**Volume per atom, elastic constant C11, elastic constant C44 and bulk modulus of crystals of space group R-3m: calculated values**

The following table gives calculated values of the volume per atom, elastic constant C11, elastic constant C44 and bulk modulus for 10 crystals of space group R-3m. All calculations were carried out with LDA in GPAW.

| crystal | volume per atom (Å³) | C11 (GPa) | C44 (GPa) | bulk modulus (GPa) |
|---|---|---|---|---|
| Ba2PI | 37.69 | 56.8 | 22 | 32 |
| CsBiS2 | 28.71 | 76.7 | 30 | 46 |
| LiAlTe2 | 22.96 | 105.3 | 26 | 43 |
| Mg2PI | 22.44 | 115.2 | 18 | 51 |
| NaYS2 | 21.21 | 120.5 | 31 | 54 |
| SiGe | 20.95 | 171.4 | 52 | 86 |
| LiAlSe2 | 17.88 | 143.5 | 32 | 58 |
| LiAlS2 | 15.21 | 177.9 | 39 | 71 |
| Si3C | 14.57 | 253.7 | 9 | 131 |
| InCuO2 | 13.19 | 194.3 | 18 | 149 |

- Between the elastic constant C44 and the volume per atom, no clear relation could be made out for these crystals.
- The elastic constant C44 decreased step by step along the series LiAlS2 39 GPa, LiAlSe2 32 GPa, LiAlTe2 26 GPa, in which one element moved down its group and nothing else changed.
- The values of the elastic constant C44 spanned the range between Si3C, with 9 GPa, and SiGe, with 52 GPa.

It is common for LDA to underestimate volumes slightly, so the densities obtained were expected to be slightly high.